Here are the mean nearest-neighbour distance and density I calculated for 7 crystals that contain magnesium, using PBEsol as implemented in VASP. The column with the mean atomic mass needs no calculation, as it is fixed by the formula.

```
crystal         structure  mean nearest-neighbour distance (Å)  mean atomic mass (u)  density (g/cm³)
BaMgSi             P4/nmm                                 3.00                 63.24             3.86
MgHgSb       half-Heusler                                 2.95                115.55             7.31
LiMg4As3            P-6m2                                 2.65                 41.12             3.21
MgZn4Te2Se3           R3m                                 2.50                 77.79             5.08
Mg2HfO4              Imma                                 2.03                 41.59             5.94
MgCuO2               Amm2                                 1.98                 29.96             4.65
MgV2ZnF10              C2                                 1.92                 27.25             3.68
```

No crystal in the table has a mean nearest-neighbour distance above that of BaMgSi, which is 3.00 Å, or below that of MgV2ZnF10, which is 1.92 Å. The mean atomic mass follows the mean nearest-neighbour distance fairly well, in the sense that crystals whose mean nearest-neighbour distance is larger mostly have a higher mean atomic mass too. Not every pair fits, though. BaMgSi has a mean nearest-neighbour distance of 3.00 Å and MgHgSb one of 2.95 Å, so BaMgSi is the one with the larger mean nearest-neighbour distance, and still its mean atomic mass of 63.24 u is lower than the 115.55 u of MgHgSb.